Here are 8 crystals of four elements. Their minimum direct gaps were calculated with TPSSh in VASP 6.6.1. All structures had been relaxed with r2SCAN before these runs. Only the mean atomic mass is not a calculated value. It follows from the formula.

| crystal | structure | minimum direct gap (eV) | mean atomic mass (u) |
|---|---|---|---|
| Ga2CdSnAs4 | I-42m | 0.42 | 83.8 |
| Ga2CdGeAs4 | I-42m | 0.68 | 78.0 |
| AlGa2Sb2P | P3m1 | 0.81 | 73.5 |
| Ga2CdSiAs4 | I-42m | 1.05 | 72.5 |
| CaCu2GeSe4 | I-42m | 1.51 | 69.5 |
| AlGa2As2P | P3m1 | 1.80 | 57.9 |
| CuTeCN | P6_3mc | 2.17 | 54.3 |
| CuCSN | P6_3mc | 3.39 | 30.4 |

The minimum direct gap ranges from 0.42 eV for Ga2CdSnAs4 to 3.39 eV for CuCSN. Order the table by the minimum direct gap and the mean atomic mass runs in strictly reverse order, for all entries. Down the group, the minimum direct gap goes down step by step (Ga2CdSiAs4 1.05 eV, Ga2CdGeAs4 0.68 eV, Ga2CdSnAs4 0.42 eV). For the 5 entries that contain gallium, the minimum direct gap averages 0.95 eV. The remaining ones average 2.36 eV.